This brief covers 18 lithium-doped crystals. The maximum gap near the Fermi level and distance to the site's neighbours in the table come from my PBE calculations in VASP.

| crystal | crystal structure | defect | max. gap near the Fermi level (eV) | mean distance to neighbours (Å) |
|---|---|---|---|---|
| Cu3AgO2 | R-3m | Li-doped, cell of 24 atoms | 0.71 | 1.83 |
| CdSiO3 | R32 | Li-doped, cell of 40 atoms | 1.96 | 1.90 |
| MgZn2O3 | Cm | Li-doped, cell of 36 atoms | 1.79 | 2.01 |
| MgZnO2 | Pmn2_1 | Li-doped, cell of 32 atoms | 2.18 | 2.02 |
| MgO | Pm-3n | Li-doped, cell of 24 atoms | 3.08 | 2.04 |
| SrMgF4 | Cmc2_1 | Li-doped, cell of 24 atoms | 6.79 | 2.05 |
| Zn2CdO3 | P3m1 | Li-doped, cell of 36 atoms | 0.24 | 2.07 |
| MgSiN2 | Pna2_1 | Li-doped, cell of 32 atoms | 3.98 | 2.14 |
| MgSiO3 | C2/m | Li-doped, cell of 30 atoms | 4.53 | 2.15 |
| Mg4ZnO5 | R-3m | Li-doped, cell of 40 atoms | 3.30 | 2.17 |
| Mg2Sn3O8 | P6_3mc | Li-doped, cell of 26 atoms | 1.93 | 2.23 |
| NaBiO3 | R-3 | Li-doped, cell of 30 atoms | 1.01 | 2.41 |
| SiPbB2O6 | R-3 | Li-doped, cell of 40 atoms | 4.68 | 2.47 |
| ZnSe | zinc blende | Li-doped, cell of 32 atoms | 1.31 | 2.50 |
| Na6BrCl5 | Cmmm | Li-doped, cell of 24 atoms | 4.83 | 2.76 |
| ZnCdTe2 | P3m1 | Li-doped, cell of 36 atoms | 0.80 | 2.77 |
| HgTe | P3_221 | Li-doped, cell of 24 atoms | 0.45 | 2.78 |
| Ag4Br3Cl | Pm-3m | Li-doped, cell of 32 atoms | 0.71 | 2.81 |

I find the largest distance to the site's neighbours for Li-doped Ag4Br3Cl (2.81 Å) and the smallest for Li-doped Cu3AgO2 (1.83 Å). There is no evident trend connecting the maximum gap near the Fermi level with the distance to the site's neighbours in these data. Mean distance to the site's neighbours: 2.12 Å for the 11 crystals that contain oxygen, 2.54 Å for all others.